# Results for crystals that contain sulfur: Poisson's ratio, mean nearest-neighbour distance and shear modulus

Here you find 6 crystals that contain sulfur. For each of them, the Poisson's ratio, mean nearest-neighbour distance and shear modulus were calculated with rev-vdW-DF2 in VASP, and the table shows the results.

```
crystal    structure  Poisson's ratio  mean nearest-neighbour distance (Å)  shear modulus (GPa)
TiSeS          P-3m1             0.21                                 2.49                   29
WSeS             R3m             0.22                                 2.46                   39
Bi2Te2S         R-3m             0.24                                 3.03                   20
Ga3InS4           Cm             0.25                                 2.37                   19
TiPtSe2S2         Cm             0.26                                 2.42                   23
RuS2        P6_3/mmc             0.32                                 2.38                   22
```

With 3.03 Å, the mean nearest-neighbour distance of Bi2Te2S is the largest in this table. The mean nearest-neighbour distance of Ga3InS4, 2.37 Å, is the smallest. In most cases, the crystals whose mean nearest-neighbour distance is larger are those whose Poisson's ratio is lower.

Not every pair fits. Take Bi2Te2S (mean nearest-neighbour distance 3.03 Å, Poisson's ratio 0.24) and TiSeS (mean nearest-neighbour distance 2.49 Å, Poisson's ratio 0.21): Bi2Te2S has the larger mean nearest-neighbour distance, yet its Poisson's ratio is higher. Compare Ga3InS4 and RuS2. Their mean nearest-neighbour distance is almost equal, at 2.37 Å and 2.38 Å, while the Poisson's ratio is 0.25 for Ga3InS4 and 0.32 for RuS2.